**Calculated transverse speed of sound and Grüneisen parameter for crystals that contain indium**

Each row gives transverse speed of sound and Grüneisen parameter for one of 9 crystals that contain indium. The numbers were calculated with PET-OMAD-S, using UPET 0.3.1.

| crystal | structure | transverse speed of sound (km/s) | Grüneisen parameter at 300 K |
|---|---|---|---|
| AlInF6 | R-3 | 3.0 | 0.5 |
| Zr3InN4 | Pm-3m | 3.9 | 1.7 |
| GaIn2Sb3 | I-4m2 | 2.0 | 0.7 |
| AlIn2Sb3 | I-4m2 | 2.1 | 0.7 |
| ScInNi2 | Heusler | 2.5 | 2.0 |
| InBAsN | R3m | 3.2 | 1.4 |
| AlIn3P4 | P-4m2 | 2.8 | 0.6 |
| In4Sb3As | P-43m | 1.9 | 0.8 |
| AlInSbAs | P3m1 | 2.3 | 0.7 |

We see no clear pattern between transverse speed of sound and Grüneisen parameter in this set. The 4 crystals that contain antimony have a mean transverse speed of sound of 2.1 km/s. The others average 3.1 km/s. Of all entries, Zr3InN4 has the highest transverse speed of sound, 3.9 km/s. In4Sb3As has the lowest one, 1.9 km/s.